The table below lists the band gaps of 14 crystals of three elements, calculated with LDA in CP2K 2026.2. The crystal structures were relaxed beforehand with r2SCAN+D3(BJ). The mean atomic mass follows from the formula alone and is not computed.

```json
[
  {"crystal": "Cu2TeS", "structure": "P4mm", "band gap (eV)": 0.00, "mean atomic mass (u)": 71.7},
  {"crystal": "InBN2", "structure": "R3", "band gap (eV)": 0.00, "mean atomic mass (u)": 38.4},
  {"crystal": "VClO", "structure": "Pmmn", "band gap (eV)": 0.00, "mean atomic mass (u)": 34.1},
  {"crystal": "InB5N6", "structure": "P-6m2", "band gap (eV)": 0.00, "mean atomic mass (u)": 21.1},
  {"crystal": "ScB5N6", "structure": "P3m1", "band gap (eV)": 0.00, "mean atomic mass (u)": 15.3},
  {"crystal": "GeBiTe3", "structure": "P-31m", "band gap (eV)": 0.22, "mean atomic mass (u)": 132.9},
  {"crystal": "In4Se3S", "structure": "P3m1", "band gap (eV)": 0.28, "mean atomic mass (u)": 91.0},
  {"crystal": "ZrSeS", "structure": "C2/m", "band gap (eV)": 0.35, "mean atomic mass (u)": 67.4},
  {"crystal": "Sb4Se3S3", "structure": "P2_1/m", "band gap (eV)": 0.69, "mean atomic mass (u)": 82.0},
  {"crystal": "Mo5Te2Se8", "structure": "Cm", "band gap (eV)": 0.81, "mean atomic mass (u)": 91.1},
  {"crystal": "MgGeO3", "structure": "P4mm", "band gap (eV)": 1.34, "mean atomic mass (u)": 29.0},
  {"crystal": "ZnGe2H6", "structure": "P2_1/c", "band gap (eV)": 2.36, "mean atomic mass (u)": 24.1},
  {"crystal": "PHF2", "structure": "P2_12_12_1", "band gap (eV)": 2.92, "mean atomic mass (u)": 17.5},
  {"crystal": "ScHO2", "structure": "P6_3/mmc", "band gap (eV)": 3.59, "mean atomic mass (u)": 19.5}
]
```

No clear trend connects the mean atomic mass with the band gap for these crystals. Averaged over the 3 crystals that contain hydrogen, the band gap is 2.96 eV, compared with 0.34 eV for the remaining crystals.